Results for crystals that contain nickel: maximum atomic spin moments

We calculated the maximum atomic spin moments of 8 crystals that contain nickel. The calculations used LAK and were run in VASP 6.6.1. These calculations start from structures relaxed with a different method, PBEsol. The mean atomic mass is not a result of the calculations. It follows from the formula.

```json
[
  {"crystal": "Fe2CoNi (Pmmm)", "max. spin moment of an atom (μB)": 2.89, "mean atomic mass (u)": 57.3},
  {"crystal": "Co3Ni3Cu2 (P4mm)", "max. spin moment of an atom (μB)": 1.98, "mean atomic mass (u)": 60.0},
  {"crystal": "Mn2Co5Ni (P4/mmm)", "max. spin moment of an atom (μB)": 3.26, "mean atomic mass (u)": 57.9},
  {"crystal": "FeNi (Fmmm)", "max. spin moment of an atom (μB)": 2.97, "mean atomic mass (u)": 57.3},
  {"crystal": "CoNi3W8 (Pm-3m)", "max. spin moment of an atom (μB)": 1.59, "mean atomic mass (u)": 142.1},
  {"crystal": "FeNi2Si (Heusler)", "max. spin moment of an atom (μB)": 3.11, "mean atomic mass (u)": 50.3},
  {"crystal": "MnNi (CsCl type)", "max. spin moment of an atom (μB)": 3.79, "mean atomic mass (u)": 56.8},
  {"crystal": "CoNi3Cu8 (Pm-3m)", "max. spin moment of an atom (μB)": 1.96, "mean atomic mass (u)": 61.9}
]
```

MnNi has the largest maximum atomic spin moment in the table, 3.79 μB. CoNi3W8 has the smallest, 1.59 μB. The mean atomic mass and the maximum atomic spin moment tend to move in opposite directions. A higher mean atomic mass usually comes with a smaller maximum atomic spin moment. An exception to the trend: Mn2Co5Ni has a higher mean atomic mass than Fe2CoNi (57.9 u against 57.3 u), but a larger maximum atomic spin moment (3.26 μB against 2.89 μB). Fe2CoNi and MnNi have nearly the same mean atomic mass, 57.3 u and 56.8 u. Their maximum atomic spin moments differ clearly, with 2.89 μB against 3.79 μB. The 5 crystals that contain cobalt have a mean maximum atomic spin moment of 2.34 μB. The others have a mean of 3.29 μB.